# Table of maximum shift of a host atom, outward shift of the neighbours and defect formation energy for chlorine vacancies

Calculations with MACE-MPA-0+D3(BJ) in MACE gave the maximum shift of a host atom, outward shift of the neighbours and defect formation energy of 6 chlorine vacancies, which are listed in the table.

```
crystal       crystal structure                                                                defect  max. shift of a host atom (Å)  mean outward shift of neighbours (Å)  defect formation energy (eV)
MgCl2                 CdI2 type  Cl vacancy, +1% biaxial strain in the (0001) plane, cell of 26 atoms                           0.20                                  0.20                          0.42
LiCl                  rock salt                                          Cl vacancy, cell of 31 atoms                           0.19                                  0.19                         -0.71
ZrNCl                      R-3m                                          Cl vacancy, cell of 23 atoms                           0.08                                 -0.01                          3.61
Li6MgCl8                  Fm-3m                            Cl vacancy (5-fold site), cell of 29 atoms                           0.18                                  0.18                          3.59
NaClO4                     Cmcm                                          Cl vacancy, cell of 35 atoms                           1.07                                 -0.18                          1.56
Ba2BiSbCl2O4               Amm2                            Cl vacancy (4-fold site), cell of 29 atoms                           0.08                                  0.06                          3.13
```

A higher defect formation energy tended to go with a smaller maximum shift of a host atom in this table. The Cl vacancy in NaClO4 and the Cl vacancy in LiCl did not fit this. The defect formation energy of the Cl vacancy in NaClO4 was higher (1.56 eV against -0.71 eV), but its maximum shift of a host atom, 1.07 Å, was larger than the 0.19 Å of the Cl vacancy in LiCl. Of all entries, the Cl vacancy in ZrNCl had the highest defect formation energy, at 3.61 eV, and the Cl vacancy in LiCl the lowest, at -0.71 eV. All defects were treated as neutral. Their energies refer to atoms exchanged with the pure elements.